For 18 crystals that contain titanium, the density and mean nearest-neighbour distance given below were calculated with PET-OMat-S using UPET. The mean atomic mass is not a calculated result but follows from the chemical formula.

| crystal | density (g/cm³) | mean atomic mass (u) | mean nearest-neighbour distance (Å) |
|---|---|---|---|
| TiAl3 (C2/m) | 3.2 | 32.20 | 2.78 |
| TiTaAl4 (F222) | 5.6 | 56.12 | 2.73 |
| HfTiSi (half-Heusler) | 6.8 | 84.81 | 2.72 |
| Ti2AlRu3 (P-3m1) | 8.3 | 70.99 | 2.62 |
| TiReSi (P-62m) | 10.0 | 87.39 | 2.52 |
| CaTiMn4Si4 (C2/m) | 4.7 | 42.00 | 2.44 |
| Ti2CdC (P6_3/mmc) | 6.0 | 55.04 | 2.36 |
| TiNb2C3 (Immm) | 6.8 | 44.95 | 2.21 |
| Ti3V5C4 (P3m1) | 5.3 | 37.20 | 2.18 |
| HfTiMoN3 (P3m1) | 9.6 | 60.72 | 2.17 |
| Ba2SrTi3O9 (P4/mmm) | 5.6 | 43.32 | 2.16 |
| Ti2Nb3N5 (I4/mmm) | 7.0 | 44.45 | 2.15 |
| Hf3TiO8 (Pmmm) | 9.3 | 59.28 | 2.15 |
| Ti2Mo2CN (I-4m2) | 6.8 | 52.28 | 2.02 |
| HfTiO4 (Pc) | 7.3 | 48.39 | 1.93 |
| TiH2 (fluorite) | 3.8 | 16.63 | 1.92 |
| MgTiO3 (R-3) | 3.8 | 24.03 | 1.92 |
| ZrTi3O8 (Cm) | 3.9 | 30.23 | 1.89 |

Crystals with a higher mean atomic mass generally have a higher density. The tendency does not hold for TiTaAl4 and Ti2Nb3N5: the mean atomic mass of TiTaAl4 is higher (56.12 u against 44.45 u), while its density is lower (5.6 g/cm³ against 7.0 g/cm³). That TiTaAl4 is less dense than Ti2Nb3N5 while having heavier atoms follows from its volume per atom, 16.6 Å³ against 10.5 Å³. The 4 crystals that contain hafnium have a mean density of 8.2 g/cm³, the others one of 5.8 g/cm³.